For 16 crystals of four elements, density, volume per atom and formation energy were calculated with MACE-MPA-0+D3(BJ) using MACE. The results are listed below.

| crystal | structure | density (g/cm³) | volume per atom (Å³) | formation energy (eV/atom) |
|---|---|---|---|---|
| Al3InSb3As | R3m | 4.63 | 28.515 | -0.12 |
| LiInI2Br2 | P2/m | 4.89 | 30.319 | -1.22 |
| Al3In3Sb4As2 | Cm | 5.00 | 29.389 | -0.11 |
| Ga2In2SbAs3 | Pm | 5.47 | 27.158 | -0.19 |
| MgZn2Sn3O6 | Pm | 5.54 | 15.176 | -1.52 |
| LaTaSi2O8 | I-4m2 | 5.86 | 11.906 | -3.08 |
| BeCd2HgSe4 | Pmm2 | 6.15 | 25.330 | -0.49 |
| ZnHgSnTe3 | Cm | 6.20 | 34.262 | -0.14 |
| ZnHgSeS | R3m | 6.43 | 24.346 | -0.47 |
| Ba2ZrSnO6 | Fm-3m | 6.54 | 14.734 | -2.99 |
| Zr2HfTiO8 | Amm2 | 6.71 | 11.072 | -3.47 |
| LaBiSe2O | P4/nmm | 7.21 | 24.042 | -1.87 |
| BaSn2PbO6 | Amm2 | 7.93 | 14.198 | -2.04 |
| SiGePb2O8 | I-4 | 7.95 | 11.200 | -1.67 |
| ZrTi2Pb3O9 | P4/mmm | 8.02 | 13.149 | -2.51 |
| HfSnPb2O6 | I4mm | 9.50 | 14.111 | -2.21 |

Values of density range from 4.63 g/cm³ for Al3InSb3As to 9.50 g/cm³ for HfSnPb2O6. In most pairs of crystals, the one with the higher density has the smaller volume per atom. The tendency does not hold for LaBiSe2O and LaTaSi2O8. With density values of 7.21 g/cm³ and 5.86 g/cm³, the volume per atom of LaBiSe2O is larger: 24.042 Å³ against 11.906 Å³. LaBiSe2O is denser than LaTaSi2O8 despite its larger volume per atom. Its atoms have a mean mass of 104.37 u, compared with 42.00 u for LaTaSi2O8, and that accounts for the difference. Another exception: ZnHgSnTe3 has a higher density than Ga2In2SbAs3 (6.20 g/cm³ versus 5.47 g/cm³), while its volume per atom is larger (34.262 Å³ versus 27.158 Å³). With a mean atomic mass of 127.91 u against 89.45 u, the atoms of ZnHgSnTe3 are heavier than those of Ga2In2SbAs3. This more than compensates for its larger volume per atom and makes ZnHgSnTe3 the denser crystal. For ZnHgSeS and Ba2ZrSnO6, density is nearly equal at 6.43 g/cm³ and 6.54 g/cm³, while volume per atom differs clearly, 24.346 Å³ against 14.734 Å³.